# A look at films with (11-20) faces through their mean nearest-neighbour distance and density of states near the Fermi level

What follows is a table of 14 films with (11-20) faces. For each, the mean nearest-neighbour distance and density of states near the Fermi level come from calculations with PBE, carried out in VASP.

| crystal | crystal structure | film | mean nearest-neighbour distance (Å) | DOS within 0.2 eV of the Fermi level (states/eV per atom) |
|---|---|---|---|---|
| ZrHfN2(11-20) | P-6m2 | 6.3 Å | 2.1369 | 0.552 |
| CoNiAs2(11-20) | – | 7 Å, Co at the surface | 2.3188 | 0.609 |
| Al(11-20) | hcp | 10.0 Å | 2.7680 | 0.456 |
| NiRu(11-20) | R-3m | 3.9 Å | 2.4290 | 2.110 |
| AlCo(11-20) | R-3m | 8.1 Å | 2.4383 | 0.869 |
| PdPtTe2(11-20) | R3m | 6.0 Å | 2.6167 | 0.616 |
| PdRuSi4(11-20) | R-3m | 6.0 Å | 2.4181 | 0.457 |
| FeCo(11-20) | WC type | 7.5 Å | 2.4126 | 0.954 |
| TaWN2(11-20) | P-6m2 | 4.4 Å | 2.1083 | 0.878 |
| NbVN2(11-20) | P3m1 | 7.8 Å | 1.9123 | 0.562 |
| MgB2(11-20) | P6/mmm | 4.6 Å | 1.9138 | 0.480 |
| PdBi(11-20) | NiAs type | 8.6 Å | 2.7924 | 0.545 |
| Nb2CN(11-20) | P3m1 | 8.3 Å | 2.0168 | 0.527 |
| HfWN2(11-20) | P-6m2 | 8.9 Å | 2.1136 | 0.525 |

The largest mean nearest-neighbour distance belongs to PdBi(11-20) (2.7924 Å), while NbVN2(11-20) has the smallest (1.9123 Å). Knowing the density of states near the Fermi level of a crystal here tells us little about its mean nearest-neighbour distance. The crystals ZrHfN2(11-20) and PdBi(11-20) have nearly the same density of states near the Fermi level, 0.552 states/eV per atom and 0.545 states/eV per atom, yet their mean nearest-neighbour distance differs clearly: 2.1369 Å against 2.7924 Å.